Below are the ionisation energy and minimum direct gap of 10 films with (001) faces, each obtained from an HSE06@PBE calculation in GPAW 26.7.0. All structures had been relaxed with LDA prior to the calculations.

```
crystal,crystal structure,film,ionisation energy (eV),minimum direct gap (eV)
PbS(001),rock salt,11.7 Å,4.561,1.54
AlGaInN3(001),P2_1,4.9 Å,6.598,2.48
TaNO(001),P2_1/c,10.1 Å,7.606,3.11
AlGaO3(001),C2/m,5.5 Å,8.320,4.11
BaCO3(001),Pnma,17.7 Å,5.494,4.94
MgO(001),rock salt,6.2 Å,6.479,5.11
CaMoO4(001),I4_1/a,13.8 Å,8.497,5.21
SiO2(001),P4_12_12,5.2 Å,8.981,5.35
ZrHfO4(001),P2_1/c,5.3 Å,7.910,5.36
NaF(001),rock salt,6.8 Å,8.634,7.80
```

In most cases, the minimum direct gap is larger where the ionisation energy is higher. One case against the trend: for AlGaInN3(001) the ionisation energy is 6.598 eV and the minimum direct gap is 2.48 eV, for BaCO3(001) the ionisation energy is 5.494 eV and the minimum direct gap is 4.94 eV. The higher ionisation energy here comes with the smaller minimum direct gap. Similar ionisation energy, different minimum direct gap: CaMoO4(001) with 8.497 eV and 5.21 eV, NaF(001) with 8.634 eV and 7.80 eV. PbS(001) sits at the bottom in ionisation energy with 4.561 eV. SiO2(001) sits at the top with 8.981 eV.